**Computed linear thermal expansion coefficient at 300 K and electronic permittivity of crystals that contain fluorine**

The table lists 6 crystals that contain fluorine with their linear thermal expansion coefficient at 300 K and electronic permittivity. All values were calculated with PBE in Quantum ESPRESSO.

```
crystal          structure  linear thermal expansion at 300 K (×10⁻⁶/K)  electronic relative permittivity
KMgF3     cubic perovskite                                        19.60                              2.07
RbKMg2F6             Fm-3m                                        20.42                              2.13
KZnF3     cubic perovskite                                        16.30                              2.38
CsCdF3    cubic perovskite                                        17.26                              2.61
LiF              rock salt                                        36.18                              2.04
CsCaF3    cubic perovskite                                        19.07                              2.31
```

Among these crystals, the linear thermal expansion coefficient at 300 K of LiF is largest, namely 36.18 ×10⁻⁶/K. That of KZnF3 is smallest, namely 16.30 ×10⁻⁶/K. Crystals with a larger linear thermal expansion coefficient at 300 K tend to have a lower electronic permittivity. The rule is not strict. Compare RbKMg2F6 and KMgF3. The linear thermal expansion coefficient at 300 K of RbKMg2F6 is larger, at 20.42 ×10⁻⁶/K against 19.60 ×10⁻⁶/K. Yet its electronic permittivity is higher: 2.13 against 2.07.